Listed below are the mean nearest-neighbour distance, surface energy and work function of 15 films with (110) faces that contain rhodium. None of the values is taken from experiment: each was calculated with PBEsol, with VASP used for the runs.

| crystal | crystal structure | film | mean nearest-neighbour distance (Å) | surface energy (J/m²) | work function (eV) |
|---|---|---|---|---|---|
| Co4Rh(110) | I4/m | 4.0 Å | 2.354 | 2.9 | 4.3 |
| Rh(110) | fcc | 6.7 Å | 2.573 | 2.8 | 4.6 |
| PtRh(110) | P4/mmm | 5.8 Å | 2.669 | 2.5 | 5.5 |
| PdRh(110) | P4/mmm | 5.8 Å | 2.649 | 2.3 | 5.1 |
| FeRh(110) | CsCl type | 4.2 Å | 2.493 | 2.2 | 4.9 |
| Ga2RhRu(110) | Heusler | 4.2 Å | 2.584 | 2.1 | 4.8 |
| TiAlCoRh(110) | P4mm | 6.4 Å | 2.469 | 2.0 | 4.7 |
| MgRh(110) | CsCl type | 8.7 Å | 2.643 | 1.7 | 4.3 |
| MnRh2Ge(110) | Heusler | 4.3 Å | 2.542 | 1.7 | 4.7 |
| Al3NiPtRh(110) | P4mm | 8.3 Å | 2.492 | 1.7 | 4.9 |
| Al3Rh(110) | P4/mmm | 8.0 Å | 2.599 | 1.7 | 4.6 |
| LiAl2Rh(110) | Heusler | 6.4 Å | 2.544 | 1.5 | 4.2 |
| RhO2(110) | rutile | 12.7 Å | 1.935 | 1.4 | 6.5 |
| LiRh2As(110) | Heusler | 4.1 Å | 2.518 | 1.3 | 4.2 |
| InRh(110) | CsCl type | 9.0 Å | 2.712 | 1.3 | 4.7 |

When the work function is compared with the surface energy, no consistent pattern is found for these crystals.